### Films with (10-10) faces: surface energy and mean nearest-neighbour distance

Below you will find 11 films with (10-10) faces. Their surface energy and mean nearest-neighbour distance were computed with CHGNet 0.3.0 in the chgnet package.

\begin{tabular}{lrrrr}
\hline
crystal & crystal structure & film & surface energy (J/m²) & mean nearest-neighbour distance (Å) \\
\hline
PdTe2(10-10) & CdI2 type & 17.6 Å & 0.2 & 2.71 \\
NaInO2(10-10) & R-3m & 4.7 Å & 1.2 & 2.13 \\
Mg2ZnO3(10-10) & P-3m1 & 7.8 Å & 2.1 & 1.98 \\
Y(10-10) & hcp & 12.5 Å & 0.6 & 3.47 \\
FeGe(10-10) & P6/mmm & 14.3 Å & 1.0 & 2.42 \\
Ti(10-10) & hcp & 5.0 Å & 0.6 & 2.70 \\
KAu2(10-10) & P6\_3/mmc & 10.0 Å & 0.1 & 3.00 \\
CrTe(10-10) & NiAs type & 7.1 Å & 0.2 & 2.79 \\
CuBi(10-10) & NiAs type & 15.0 Å & 0.4 & 2.69 \\
HfFeGe(10-10) & P-62m & 5.6 Å & 1.6 & 2.51 \\
TiPdGe(10-10) & P-62m & 7.6 Å & 0.9 & 2.56 \\
\hline
\end{tabular}

The largest mean nearest-neighbour distance in the table belongs to Y(10-10) (3.47 Å). The smallest mean nearest-neighbour distance belongs to Mg2ZnO3(10-10) (1.98 Å). If you compare pairs of crystals, the one with the larger mean nearest-neighbour distance mostly has the lower surface energy. Not every pair follows this. For Y(10-10) the mean nearest-neighbour distance is 3.47 Å and the surface energy is 0.6 J/m². For PdTe2(10-10) they are 2.71 Å and 0.2 J/m². So the larger mean nearest-neighbour distance here comes with the higher surface energy.